The table lists the distance to the site's neighbours and change in volume per atom of 12 point defects in crystals that contain vanadium. All values were calculated with r2SCAN in VASP.

```
crystal       crystal structure                      defect  mean distance to neighbours (Å)  change in volume (%)
BiVO4                    I4_1/a  Si-doped, cell of 24 atoms                             2.13                 -7.82
VAg3Se3S                    R3m   P-doped, cell of 32 atoms                             2.37                 -0.34
Ta3Nb2VAs3P3                 C2                    11.1% Ge                             2.60                  0.10
LiV2O5                     Pnma  Ti-doped, cell of 32 atoms                             1.73                  0.20
HfVSi                    P4/nmm  Ge-doped, cell of 24 atoms                             2.66                  0.43
TaNbVC3                    P3m1  Mo-doped, cell of 24 atoms                             2.18                  1.22
V2H                    I4_1/amd                     12.5% N                             1.91                  1.39
VMoN2                     P-6m2  Ta-doped, cell of 36 atoms                             2.14                  1.44
NbVMoO8                      Cm                     12.5% F                             2.09                  1.72
VWN2                       Pmm2                      25% Sn                             2.27                  3.27
V2W2MoC3N2                   Cm                     16.7% S                             2.28                  4.26
ZrV2                cubic Laves                      25% Ta                             2.70                  5.78
```

In this table, knowing the change in volume per atom does not tell us much about the distance to the site's neighbours.